Values of elastic constant C33 and entropy at 298 K in crystals of three elements

The elastic constant C33 and entropy at 298 K of 10 crystals of three elements are given in the table. All of them were obtained from calculations with PET-OMAD-S in UPET.

```
crystal            C33 (GPa)  entropy at 298 K (J/(K·mol of atoms))
ZrTiC2 (P4/mmm)       493.51                                     16
AlAgO2 (P6_3/mmc)     480.40                                     18
NaSbN2 (R-3m)         155.88                                     19
ZnBeS2 (P3m1)         188.43                                     22
YRu3B2 (P6/mmm)       381.12                                     26
BaZrO3 (I4/mcm)       300.01                                     26
Ni4Si3Ge (R3)         211.85                                     29
NaCaP (P-62m)          95.96                                     31
YPd2Si2 (I4/mmm)      208.67                                     31
AlAgSe2 (I-42d)        69.15                                     38
```

The elastic constant C33 and the entropy at 298 K mostly move in opposite directions here, with a higher elastic constant C33 usually meaning a lower entropy at 298 K. The tendency does not hold for Ni4Si3Ge and NaSbN2. Although Ni4Si3Ge has a higher elastic constant C33 (211.85 GPa against 155.88 GPa), its entropy at 298 K (29 J/(K·mol of atoms)) is higher than that of NaSbN2 (19 J/(K·mol of atoms)). Of the crystals in the table, AlAgSe2 has the highest entropy at 298 K (38 J/(K·mol of atoms)) and ZrTiC2 the lowest entropy at 298 K (16 J/(K·mol of atoms)).